# Results for crystals that contain oxygen: mean nearest-neighbour distance and density

Calculations with SevenNet-l3i5 in SevenNet were carried out for 20 crystals that contain oxygen. The table gives the resulting mean nearest-neighbour distance and density. The column for mean atomic mass is computed from the formula of each crystal and is independent of the method used.

| crystal | mean nearest-neighbour distance (Å) | density (g/cm³) | mean atomic mass (u) |
|---|---|---|---|
| Ba4ZrHf3O12 (Im-3m) | 2.28 | 7.6 | 68.40 |
| La2MgWO6 (R-3) | 2.14 | 7.4 | 58.20 |
| YbTiWO6 (P4mm) | 1.96 | 7.1 | 55.64 |
| In2O3 (Ia-3) | 2.17 | 6.8 | 55.53 |
| Hf2TiMoO8 (P2/m) | 2.04 | 7.2 | 52.40 |
| LaAl2BiO6 (R32) | 2.03 | 7.5 | 49.78 |
| ZrSn3O8 (Fmm2) | 1.95 | 2.6 | 47.95 |
| CrPdO2 (C2/m) | 2.01 | 6.7 | 47.60 |
| SiGeSnPbO8 (Imm2) | 1.88 | 6.9 | 46.22 |
| La2MgMnO6 (R-3) | 2.04 | 6.2 | 45.31 |
| MgTaNbO6 (P-42_1m) | 2.01 | 6.1 | 43.79 |
| NaInO2 (R-3m) | 2.30 | 5.4 | 42.45 |
| Na2TaNbO6 (Fm-3m) | 2.16 | 5.4 | 41.58 |
| ZrNb2O6 (Immm) | 2.19 | 6.3 | 41.45 |
| SrTi2SnO6 (R32) | 2.10 | 5.4 | 39.81 |
| SrTiGa2O6 (R32) | 1.94 | 5.4 | 37.09 |
| Sc2Zn3O6 (R3m) | 2.01 | 4.6 | 34.73 |
| MgGeO2 (Cmc2_1) | 1.95 | 4.3 | 32.23 |
| Mg3ZnO4 (I4/mmm) | 2.13 | 4.3 | 25.29 |
| Si3CO8 (P3m1) | 1.51 | 2.0 | 18.69 |

A higher mean atomic mass mostly goes together with a higher density in this table. One departure from the trend concerns ZrSn3O8 and ZrNb2O6. With a mean atomic mass of 47.95 u, ZrSn3O8 lies above ZrNb2O6 at 41.45 u, but its density, 2.6 g/cm³, is lower than that of ZrNb2O6, 6.3 g/cm³.

Density is the mean atomic mass divided by the volume per atom. The volume per atom of ZrSn3O8 is 31.20 Å³, against 10.97 Å³ for ZrNb2O6, and this difference outweighs the greater atomic mass of ZrSn3O8. Averaged over the 3 crystals that contain lanthanum, the density is 7.0 g/cm³. For the others, the average is 5.5 g/cm³. At the two ends of the range in density are Si3CO8, with 2.0 g/cm³, and Ba4ZrHf3O12, with 7.6 g/cm³.